### Electron affinity, ionisation energy and minimum direct gap of films that contain tellurium: calculated values

For 8 films that contain tellurium, the electron affinity, ionisation energy and minimum direct gap were calculated with PBE using PySCF, and the values are given below. All calculations were performed on structures previously relaxed with PBEsol.

```
crystal          crystal structure    film  electron affinity (eV)  ionisation energy (eV)  minimum direct gap (eV)
HgTe(110)              zinc blende  13.8 Å                     4.1                     4.5                      0.4
IrSbTe(100)                 Pca2_1  12.8 Å                     4.6                     4.8                      0.4
InTe(101)                   I4/mcm   8.1 Å                     4.0                     4.2                      0.5
Ge2SnTe3(010)                   Cm   8.5 Å                     4.0                     4.6                      0.6
Pb3TeSe2(110)               I4/mmm   9.3 Å                     3.8                     4.4                      0.6
SnPbTeSe(11-20)                R3m   8.7 Å                     3.9                     4.6                      0.8
KInTe2(101)                 I4/mcm   8.3 Å                     3.1                     4.4                      1.5
Cd2TeS(11-20)                 P3m1   6.5 Å                     3.8                     5.6                      1.9
```

Crystals with a larger minimum direct gap tend to have a smaller electron affinity. This tendency is not followed by SnPbTeSe(11-20) and Pb3TeSe2(110). Although SnPbTeSe(11-20) has the larger minimum direct gap (0.8 eV, compared with 0.6 eV for Pb3TeSe2(110)), its electron affinity of 3.9 eV is larger than the 3.8 eV of Pb3TeSe2(110).